Distance to the site's neighbours, substitution energy and change in volume per atom for a set of point defects in crystals that contain selenium

Here we look at 15 point defects in crystals that contain selenium. Their distance to the site's neighbours, substitution energy and change in volume per atom were calculated in MACE with MACE-MPA-0, and the table below shows the results.

```json
[
  {"crystal": "Na4Au2SeC", "crystal structure": "Amm2", "defect": "Te-doped, cell of 32 atoms", "mean distance to neighbours (Å)": 3.032, "substitution energy (eV)": 0.612, "change in volume (%)": 6.187},
  {"crystal": "Bi3SbSe3", "crystal structure": "P2_1/m", "defect": "As-doped, cell of 28 atoms", "mean distance to neighbours (Å)": 2.910, "substitution energy (eV)": 0.590, "change in volume (%)": 5.362},
  {"crystal": "Ti5Se4", "crystal structure": "I4/m", "defect": "Sn-doped, cell of 27 atoms", "mean distance to neighbours (Å)": 2.853, "substitution energy (eV)": 2.454, "change in volume (%)": 2.667},
  {"crystal": "ZrSe", "crystal structure": "NiAs type", "defect": "Pb-doped, cell of 36 atoms", "mean distance to neighbours (Å)": 2.932, "substitution energy (eV)": 3.089, "change in volume (%)": 2.085},
  {"crystal": "ZnCuAgSnSe4", "crystal structure": "I-4", "defect": "Bi-doped, cell of 32 atoms", "mean distance to neighbours (Å)": 2.817, "substitution energy (eV)": 0.621, "change in volume (%)": 1.342},
  {"crystal": "Zn2SeS", "crystal structure": "P-4m2", "defect": "P-doped, cell of 32 atoms", "mean distance to neighbours (Å)": 2.310, "substitution energy (eV)": 1.381, "change in volume (%)": 0.350},
  {"crystal": "NaLaSeO", "crystal structure": "R3m", "defect": "As-doped, cell of 52 atoms", "mean distance to neighbours (Å)": 2.877, "substitution energy (eV)": 2.350, "change in volume (%)": 0.335},
  {"crystal": "SnPbSe2", "crystal structure": "R-3m", "defect": "Bi-doped, cell of 28 atoms", "mean distance to neighbours (Å)": 3.005, "substitution energy (eV)": 0.543, "change in volume (%)": 0.217},
  {"crystal": "ZnCdTeSe", "crystal structure": "R3m", "defect": "Cl-doped, cell of 28 atoms", "mean distance to neighbours (Å)": 2.810, "substitution energy (eV)": -0.057, "change in volume (%)": 0.197},
  {"crystal": "Pd2Te2SeS", "crystal structure": "Pm", "defect": "Cl-doped, cell of 24 atoms", "mean distance to neighbours (Å)": 2.663, "substitution energy (eV)": -0.264, "change in volume (%)": 0.194},
  {"crystal": "ZnCd4Te4Se", "crystal structure": "I-4m2", "defect": "In-doped, cell of 50 atoms", "mean distance to neighbours (Å)": 2.861, "substitution energy (eV)": 0.603, "change in volume (%)": 0.132},
  {"crystal": "Zn4CdTe4Se", "crystal structure": "Imm2", "defect": "Hg-doped, cell of 50 atoms", "mean distance to neighbours (Å)": 2.797, "substitution energy (eV)": 0.750, "change in volume (%)": 0.089},
  {"crystal": "Zn2CdSeS2", "crystal structure": "P3m1", "defect": "Al-doped, cell of 24 atoms", "mean distance to neighbours (Å)": 2.369, "substitution energy (eV)": 0.065, "change in volume (%)": 0.070},
  {"crystal": "ZnSe", "crystal structure": "zinc blende", "defect": "Cu-doped, cell of 32 atoms", "mean distance to neighbours (Å)": 2.447, "substitution energy (eV)": 1.118, "change in volume (%)": -0.021},
  {"crystal": "Cd3SeS2", "crystal structure": "P-3m1", "defect": "N-doped, cell of 24 atoms", "mean distance to neighbours (Å)": 2.458, "substitution energy (eV)": 3.164, "change in volume (%)": -0.818}
]
```

The change in volume per atom ranges from -0.818 % for N-doped Cd3SeS2 up to 6.187 % for Te-doped Na4Au2SeC. As a rule, though not without exceptions, the crystals whose change in volume per atom is larger are also those whose distance to the site's neighbours is larger.

You can see an exception in Sn-doped Ti5Se4 and Bi-doped SnPbSe2: Sn-doped Ti5Se4 has the larger change in volume per atom of the two, 2.667 % compared with 0.217 %, and still its distance to the site's neighbours (2.853 Å) is smaller than that of Bi-doped SnPbSe2 (3.005 Å). Grouping the crystals gives the following means for the change in volume per atom: -0.066 % for the 5 that contain cadmium, and 1.872 % for the remainder.

The defect energies are for neutral defects, with atoms exchanged with the pure elements.